Calculated band gap and electron affinity of films that contain gallium

The table below lists the band gap and electron affinity of 8 films that contain gallium, as they were calculated with PBEsol in CP2K 2026.2.

<table>
<tr><th>crystal</th><th>crystal structure</th><th>film</th><th>band gap (eV)</th><th>electron affinity (eV)</th></tr>
<tr><td>ScGaN2(010)</td><td>Pmc2_1</td><td>5.9 Å</td><td>1.648</td><td>2.2</td></tr>
<tr><td>GaSb(11-20)</td><td>wurtzite</td><td>6.5 Å</td><td>0.421</td><td>4.5</td></tr>
<tr><td>GaCuSeS(11-20)</td><td>P3m1</td><td>5.8 Å</td><td>0.666</td><td>4.5</td></tr>
<tr><td>Ga5Sb4As(100)</td><td>I-4</td><td>14.3 Å</td><td>0.581</td><td>4.2</td></tr>
<tr><td>Sc2GaN3(10-10)</td><td>–</td><td>8 Å, Sc at the surface</td><td>0.780</td><td>3.5</td></tr>
<tr><td>NbGaO4(010)</td><td>P2/c</td><td>16.7 Å</td><td>2.777</td><td>4.8</td></tr>
<tr><td>ScAlGaN3(010)</td><td>Imm2</td><td>8.7 Å</td><td>1.878</td><td>2.7</td></tr>
<tr><td>AlGa2N3(11-20)</td><td>P3m1</td><td>6.3 Å</td><td>1.901</td><td>4.0</td></tr>
</table>

The electron affinity and the band gap did not show any clear connection here. Crystals that contain scandium, of which there were 3, had a mean electron affinity of 2.8 eV, compared with 4.4 eV for all others.